### Table of density, formation energy and volume per atom for crystals of space group Immm that contain silicon

The density, formation energy and volume per atom shown here for 14 crystals of space group Immm that contain silicon come from PBEsol calculations run in VASP. Unlike the other columns, the mean atomic mass is simply worked out from each formula.

| crystal | density (g/cm³) | formation energy (eV/atom) | mean atomic mass (u) | volume per atom (Å³) |
|---|---|---|---|---|
| Ba3Al2Si2 | 4.10 | -0.3965 | 74.59 | 30.209 |
| Ca3Al2Si2 | 2.29 | -0.4413 | 32.91 | 23.831 |
| Co2PdSi6 | 5.38 | -0.5012 | 43.64 | 13.460 |
| Ni2IrSi6 | 6.43 | -0.5225 | 53.12 | 13.713 |
| WMo2Si6 | 7.54 | -0.5528 | 60.47 | 13.319 |
| EuZnSi | 6.62 | -0.5531 | 81.81 | 20.532 |
| Co2PtSi6 | 6.56 | -0.5691 | 53.50 | 13.538 |
| Co2NiSi6 | 5.06 | -0.5741 | 38.34 | 12.585 |
| Nb2CuSi2 | 7.08 | -0.5783 | 61.11 | 14.325 |
| Lu2AlSi2 | 7.75 | -0.7427 | 86.62 | 18.567 |
| Nb2NiSi2 | 7.15 | -0.7956 | 60.14 | 13.968 |
| HfSiSn2O8 | 7.09 | -2.3976 | 47.67 | 11.162 |
| Si3GeO8 | 4.78 | -2.5460 | 23.74 | 8.247 |
| ZrSi3O8 | 4.60 | -2.8142 | 25.29 | 9.129 |

The largest volume per atom in the table belongs to Ba3Al2Si2, at 30.209 Å³, and the smallest volume per atom belongs to Si3GeO8, at 8.247 Å³. In most cases, the crystals with a higher mean atomic mass also show a larger volume per atom. WMo2Si6 and Ca3Al2Si2 go against the trend. With 60.47 u against 32.91 u, WMo2Si6 has the higher mean atomic mass, yet its volume per atom of 13.319 Å³ is smaller than the 23.831 Å³ of Ca3Al2Si2. The series Co2NiSi6 12.585 Å³, Co2PdSi6 13.460 Å³, Co2PtSi6 13.538 Å³ swaps one element for the next one down its group, and each time the volume per atom goes up. On average, the volume per atom is 24.202 Å³ for the 3 crystals that contain aluminium and 13.089 Å³ for the rest.